A table of point defects in crystals that contain selenium and their distance to the site's neighbours, substitution energy and change in volume per atom

For a first look at point defects in crystals that contain selenium, the table shows the distance to the site's neighbours, substitution energy and change in volume per atom of 12 of them, as calculated with PBEsol in the unnamed plane-wave code.

\begin{tabular}{lrrrrr}
\hline
crystal & crystal structure & defect & mean distance to neighbours (Å) & substitution energy (eV) & change in volume (\%) \\
\hline
Ga2AgAsSe2 & I-4m2 & Sn-doped, cell of 30 atoms & 2.6871 & 1.071 & 2.053 \\
Ti3Se4 & P6\_3/m & Hf-doped, cell of 28 atoms & 2.6270 & 0.040 & 1.372 \\
TaCu3Se4 & P-43m & Sb-doped, cell of 32 atoms & 2.6020 & 2.070 & 0.716 \\
ZnAlGaSe4 & I-4 & Ge-doped, cell of 35 atoms & 2.5399 & 1.684 & 0.553 \\
MgSe & zinc blende & Ti-doped, cell of 54 atoms & 2.5480 & 1.893 & 0.126 \\
GaCuHg2Se4 & I-42m & Na-doped, cell of 32 atoms & 2.7202 & -0.803 & 0.090 \\
Zn4BeTe2Se3 & Imm2 & Li-doped, cell of 30 atoms & 2.5617 & -0.301 & -0.379 \\
Cu2ZnSnSe4 & I-42m & Si-doped, cell of 32 atoms & 2.3893 & 2.054 & -0.486 \\
MgCu3Se2S2 & P3m1 & Ga-doped, cell of 32 atoms & 2.2920 & 0.349 & -0.783 \\
Pb6Te2Se3S & P3m1 & In-doped, cell of 36 atoms & 2.9723 & 0.533 & -0.825 \\
CuAgHgSiSe4 & I-4 & Au-doped, cell of 32 atoms & 2.5883 & 0.770 & -1.003 \\
Mg2SnSe3 & Immm & Ga-doped, cell of 30 atoms & 2.8157 & 0.080 & -2.109 \\
\hline
\end{tabular}

The largest change in volume per atom belongs to Sn-doped Ga2AgAsSe2 (2.053 %), and the smallest to Ga-doped Mg2SnSe3 (-2.109 %). In this table, the change in volume per atom and the substitution energy are not related in any clear way. The crystals that contain gallium, 3 in all, have a mean change in volume per atom of 0.899 %, while the other crystals have a mean of -0.375 %. The defects are neutral. Their energies assume that atoms are exchanged with the pure elements.